## Results for crystals of space group P312: lattice parameter a, band gap and formation energy

We ran r2SCAN calculations in the unnamed code for 10 crystals of space group P312, and the table shows the resulting lattice parameter a, band gap and formation energy.

| crystal | a (Å) | band gap (eV) | formation energy (eV/atom) |
|---|---|---|---|
| TiMoN2 | 4.94 | 0.000 | -1.12 |
| TaAl10W | 4.91 | 0.000 | -0.19 |
| CdCu2SnO4 | 5.75 | 0.000 | -1.14 |
| CrAl10W | 4.83 | 0.000 | -0.13 |
| NbAl10W | 4.91 | 0.000 | -0.22 |
| Ta6CN2 | 5.32 | 0.000 | -0.94 |
| HfMoN2 | 5.11 | 0.000 | -1.03 |
| ZrMoN2 | 5.15 | 0.000 | -1.02 |
| ZrHfMo4N6 | 5.06 | 0.000 | -0.84 |
| BaNbSbO6 | 5.37 | 3.058 | -2.55 |

Among the crystals in the table, CdCu2SnO4 has the largest lattice parameter a at 5.75 Å, and CrAl10W has the smallest at 4.83 Å. As a rule of thumb for this set, the higher the formation energy, the smaller the lattice parameter a, with some exceptions. The trend does not hold for Ta6CN2 and TiMoN2. Ta6CN2 has a higher formation energy than TiMoN2 (-0.94 eV/atom and -1.12 eV/atom). Its lattice parameter a of 5.32 Å is still larger than the 4.94 Å of TiMoN2. Along TiMoN2 4.94 Å, ZrMoN2 5.15 Å, HfMoN2 5.11 Å, where one element descends its group, the lattice parameter a changes direction rather than moving steadily.